# On the formation energies of crystals that contain scandium

For 6 crystals that contain scandium, the table gives the formation energies as calculated with PBEsol in GPAW. The mean atomic mass is not a result of the calculations but follows directly from the formula.

```
crystal     structure  formation energy (eV/atom)  mean atomic mass (u)
ScTaAlAs           Pm                     -0.4880                 81.95
ScGaTl2Se4       P2/m                     -0.8005                104.92
Sc4Cu4Se7S       Imm2                     -0.9702                 63.68
ScTaP2          P-6m2                     -1.0993                 71.96
Sc2BiBrO4      P4/mmm                     -2.4657                 55.35
La2LuScO6       P-6m2                     -3.5047                 59.37
```

No crystal here exceeds ScTaAlAs in formation energy, and none falls below La2LuScO6. On the whole, a higher mean atomic mass goes with a higher formation energy. ScGaTl2Se4 and ScTaAlAs go against this tendency: ScGaTl2Se4 has the higher mean atomic mass of the two (104.92 u against 81.95 u), yet its formation energy, -0.8005 eV/atom, is lower than that of ScTaAlAs, -0.4880 eV/atom.